Films that contain tin: calculated band gap, electron affinity and ionisation energy

The following table gathers calculated values of the band gap, electron affinity and ionisation energy for 10 films that contain tin. All of them come from r2SCAN+rVV10 calculations carried out in VASP 6.6.1. The geometries used here come from an earlier relaxation with PBE.

```
crystal,crystal structure,film,band gap (eV),electron affinity (eV),ionisation energy (eV)
HfSnO4(100),C2/m,10.5 Å,2.1,4.170,6.3
BaAg2SnSe4(010),I222,3.9 Å,2.1,3.861,5.9
SnSiO4(010),Cmmm,9.8 Å,1.7,5.678,7.3
SnO2(001),rutile,6.5 Å,1.2,6.095,7.2
GeSn(110),zinc blende,"6.6 Å, H-capped",1.1,3.715,4.8
Ge3Sn(11-20),R3m,"8.5 Å, H-capped",0.9,3.766,4.7
Tl2CdSnTe4(100),I-42m,4.3 Å,0.9,4.533,5.4
SiSn(0001),P-6m2,"7.0 Å, H-capped",0.6,4.079,4.7
Mg2Sn(111),antifluorite,3.9 Å,0.6,3.155,3.8
SnPbSeS(11-20),R3m,6.4 Å,0.5,3.961,4.5
```

The electron affinity is largest for SnO2(001) (6.095 eV) and smallest for Mg2Sn(111) (3.155 eV). Crystals with a higher ionisation energy mostly show a larger electron affinity too, even if a few do not follow this pattern.

A counterexample is provided by GeSn(110) and SnPbSeS(11-20). With an ionisation energy of 4.8 eV, GeSn(110) lies above SnPbSeS(11-20) at 4.5 eV, but its electron affinity, at 3.715 eV, is smaller than the 3.961 eV found for SnPbSeS(11-20). The 3 crystals that contain oxygen have a mean electron affinity of 5.314 eV, the others one of 3.867 eV.